The table lists the formation energy, density of states near the Fermi level and lattice parameter a of 6 crystals with the Heusler structure, as calculated with LAK in VASP 6.6.1. Mean atomic masses are obtained from the formulas alone and were not calculated.

| crystal | formation energy (eV/atom) | DOS within 0.2 eV of the Fermi level (states/eV per atom) | a (Å) | mean atomic mass (u) |
|---|---|---|---|---|
| NbAlRu2 | -0.82 | 0.0 | 6.221 | 80.51 |
| Ti2NiMo | -0.24 | 0.5 | 6.226 | 62.59 |
| Ni2AgSn | 0.12 | 0.6 | 6.263 | 85.99 |
| Ti2AlMo | -0.38 | 0.6 | 6.412 | 54.67 |
| NbAlW2 | 0.15 | 0.9 | 6.423 | 121.89 |
| Ti2RuMo | -0.39 | 1.0 | 6.305 | 73.19 |

Of all entries, the lattice parameter a is largest for NbAlW2 (6.423 Å) and smallest for NbAlRu2 (6.221 Å). The lattice parameter a is mostly larger where the density of states near the Fermi level is higher. This tendency is not followed by Ti2RuMo and Ti2AlMo. Although Ti2RuMo has the higher density of states near the Fermi level (1.0 states/eV per atom against 0.6 states/eV per atom), its lattice parameter a is smaller (6.305 Å against 6.412 Å). For the 3 crystals that contain aluminium, the lattice parameter a averages 6.352 Å, whereas the remaining crystals average 6.265 Å.